For this exercise we calculated the elastic constant C11 and volume per atom of 17 crystals that contain arsenic with r2SCAN, using GPAW, and collected the results in the table. Unlike the other values, the mean atomic mass needs no calculation beyond the formula.

| crystal | structure | C11 (GPa) | mean atomic mass (u) | volume per atom (Å³) |
|---|---|---|---|---|
| PtAs2 | Pa-3 | 330 | 115.0 | 18.075 |
| LiMgAs | half-Heusler | 103 | 35.4 | 19.621 |
| Al2CuAsSe2 | I-4m2 | 132 | 58.4 | 22.124 |
| Al4As3P | P-43m | 122 | 45.5 | 22.332 |
| Ga3CuAs2Se2 | P-4m2 | 133 | 72.6 | 22.438 |
| AlGa5As6 | P3m1 | 145 | 68.8 | 22.900 |
| MgSiAs2 | I-42d | 107 | 50.6 | 23.458 |
| Ga4SbAs3 | P-43m | 109 | 78.2 | 24.294 |
| Ga2CdSnAs4 | I-42m | 95 | 83.8 | 25.457 |
| GaInAs2 | I-42d | 100 | 83.6 | 25.468 |
| AlInAs2 | P3m1 | 117 | 72.9 | 25.524 |
| Y4As2S3 | P-6m2 | 122 | 66.8 | 25.533 |
| Ga2SbAs | P-4m2 | 122 | 84.0 | 25.725 |
| Y4As2Se3 | P-6m2 | 106 | 82.5 | 27.714 |
| BaCd2As2 | P-3m1 | 98 | 102.4 | 27.756 |
| In2CdSnAs4 | I-42m | 81 | 95.1 | 28.299 |
| KSnAs | P6_3mc | 62 | 77.6 | 31.507 |

In most cases, the crystal with the larger volume per atom has the lower elastic constant C11. Compare Y4As2S3 with LiMgAs. Although Y4As2S3 has the larger volume per atom of the two (25.533 Å³ against 19.621 Å³), its elastic constant C11 of 122 GPa is higher than the 103 GPa of LiMgAs.